**Lattice parameter a and basal-plane product of resistivity and mean free path for a set of crystals of space group P4mm**

We have now completed PBEsol calculations in the unnamed code for 13 crystals of space group P4mm, and the table below gives the resulting lattice parameter a and basal-plane product of resistivity and mean free path for each of them.

| crystal | a (Å) | basal-plane product of resistivity and mean free path (×10⁻¹⁶ Ω m²) |
|---|---|---|
| NbCuPtRu | 3.20 | 27.232 |
| Zr2Ti2SiGe | 3.80 | 15.483 |
| HfTaV2Ge2 | 3.61 | 14.414 |
| ZrTaV2Ge2 | 3.62 | 13.893 |
| TiTaV2Ge2 | 3.55 | 13.630 |
| Ta2Si3Ge | 3.28 | 12.005 |
| TiCuIrW | 3.13 | 11.131 |
| Al3CuPtRh | 3.02 | 10.955 |
| Nb2Si2CN | 3.14 | 9.618 |
| TiTaRe2 | 3.12 | 9.508 |
| NbAlRhW | 3.18 | 9.069 |
| TaW2Mo | 3.17 | 8.633 |
| NbAlPtRu | 2.90 | 8.365 |

On the whole, crystals with a larger lattice parameter a also tend to have a larger basal-plane product of resistivity and mean free path, although the trend is not without exceptions. Against this trend, TaW2Mo combines a larger lattice parameter a than Al3CuPtRh (3.17 Å versus 3.02 Å) with a basal-plane product of resistivity and mean free path that is smaller (8.633 ×10⁻¹⁶ Ω m² versus 10.955 ×10⁻¹⁶ Ω m²).

Calculations of this kind do not show whether all of these crystals can actually be made, and some of them exist only on paper.